This table gives formation energy, maximum zone-centre phonon frequency without LO shift and minimum optical phonon frequency for 6 crystals that contain tellurium. They were computed in VASP at the r2SCAN+D3(BJ) level.

```
crystal	structure	formation energy (eV/atom)	max. phonon at Γ, no LO shift (cm⁻¹)	min. optical phonon at Γ (cm⁻¹)
Sn4TeS7	P3m1	-0.490	329.87	69.26
Al2TeSe	P6_3mc	-0.585	451.33	18.36
Pt3Te5Se	R3	-0.431	178.87	85.97
Ga4TeSe2S	P3m1	-0.607	319.97	-31.40
Mo2TeSeS2	P3m1	-0.743	434.84	28.80
Al4TeSeS2	P3m1	-0.775	472.64	22.23
```

- Where the maximum zone-centre phonon frequency without LO shift is higher, the formation energy is mostly lower.
- Sn4TeS7 and Ga4TeSe2S go against this tendency. The maximum zone-centre phonon frequency without LO shift of Sn4TeS7 is higher (329.87 cm⁻¹ against 319.97 cm⁻¹), yet its formation energy is higher: −0.490 eV/atom against −0.607 eV/atom.
- The formation energy is highest for Pt3Te5Se (−0.431 eV/atom) and lowest for Al4TeSeS2 (−0.775 eV/atom).

Phonon frequencies listed with a minus sign are imaginary. Their presence means the structure is not stable in this form.